Listed here are 11 films that contain gallium with their mean nearest-neighbour distance, electron affinity and band gap, calculated at the r2SCAN level using VASP 6.6.1.

| crystal | crystal structure | film | mean nearest-neighbour distance (Å) | electron affinity (eV) | band gap (eV) |
|---|---|---|---|---|---|
| Al2Ga3As5(100) | I-4m2 | 6.0 Å | 2.439 | 4.8 | 0.551 |
| Ga3Sb2P(100) | Imm2 | 6.2 Å | 2.451 | 4.7 | 0.350 |
| GaIn2Sb2As(010) | Imm2 | 13.3 Å | 2.635 | 4.4 | 0.251 |
| GaSb(10-10) | wurtzite | 7.6 Å | 2.614 | 4.0 | 0.740 |
| GaAs(001) | Pa-3 | 3.5 Å | 2.396 | 3.8 | 1.938 |
| Al4GaAs5(010) | Cm | 4.0 Å | 2.384 | 3.6 | 2.236 |
| GaInP2(11-20) | R3m | 4.0 Å | 2.341 | 3.6 | 2.178 |
| LiGaO2(100) | Pna2_1 | 8.1 Å | 1.807 | 3.5 | 2.444 |
| Ga2O3(0001) | R-3c | 4.5 Å | 1.825 | 3.4 | 2.872 |
| Ga2In3P5(100) | C2 | 9.0 Å | 2.422 | 3.4 | 1.340 |
| GaInTeS2(010) | Imm2 | 15.0 Å | 2.408 | 3.4 | 2.124 |

The mean nearest-neighbour distance ranges from 1.807 Å for LiGaO2(100) to 2.635 Å for GaIn2Sb2As(010). As a tendency, the mean nearest-neighbour distance and the band gap run in opposite directions: the crystals whose mean nearest-neighbour distance is larger mostly have a band gap that is smaller.

The tendency does not hold for GaSb(10-10) and Al2Ga3As5(100). The mean nearest-neighbour distance is 2.614 Å for GaSb(10-10) and 2.439 Å for Al2Ga3As5(100), so it is larger for GaSb(10-10), whereas the band gap of GaSb(10-10) (0.740 eV) is larger than that of Al2Ga3As5(100) (0.551 eV). The mean nearest-neighbour distance does not separate Al2Ga3As5(100) and GaInTeS2(010) (2.439 Å against 2.408 Å), but the band gap does, at 0.551 eV and 2.124 eV.